## The estimated Vickers hardness, elastic constant C13 and bulk modulus of crystals of space group R3m

For 9 crystals of space group R3m, the following table gives the estimated Vickers hardness, elastic constant C13 and bulk modulus as calculated with PBEsol in VASP.

```
crystal,estimated Vickers hardness (GPa),C13 (GPa),bulk modulus (GPa)
GaBAsP,11,43.78,103
Al3In2As2P3,6,39.78,72
Al7Sb2As2P3,6,37.71,70
Ga5As2P3,7,36.90,79
Al2SbP,5,35.56,66
GaIn3As3P,4,34.58,60
Ga5Sb2As2P,5,31.04,62
In4Sb2AsP,3,29.29,49
AlIn3Sb3P,4,28.09,49
```

The 5 crystals that contain antimony have a mean bulk modulus of 59 GPa, the others a mean of 78 GPa. Where the bulk modulus is higher, the estimated Vickers hardness is mostly higher too. These results say nothing about whether each crystal can actually be synthesised. Some exist only as computed structures.